## Crystals of space group P4/nmm that contain copper, calculated elastic constant C33, density and elastic constant C12

The table lists elastic constant C33, density and elastic constant C12 for 6 crystals of space group P4/nmm that contain copper, calculated with PBEsol in Quantum ESPRESSO.

```
crystal  C33 (GPa)  density (g/cm³)  C12 (GPa)
BaCuSF       100.1             5.70         37
CoCu         250.2             9.39         86
ScCuAs2      139.3             6.55         71
YCuAs2       142.4             6.93         62
TiCu         214.2             6.71        122
CuW          387.5            14.91        230
```

Elastic constant C12 spans from 37 GPa for BaCuSF to 230 GPa for CuW. Elastic constant C12 tends to be higher where elastic constant C33 is higher. Compare CoCu and TiCu. CoCu has a higher elastic constant C33 (250.2 GPa vs 214.2 GPa), but its elastic constant C12 is lower: 86 GPa vs 122 GPa.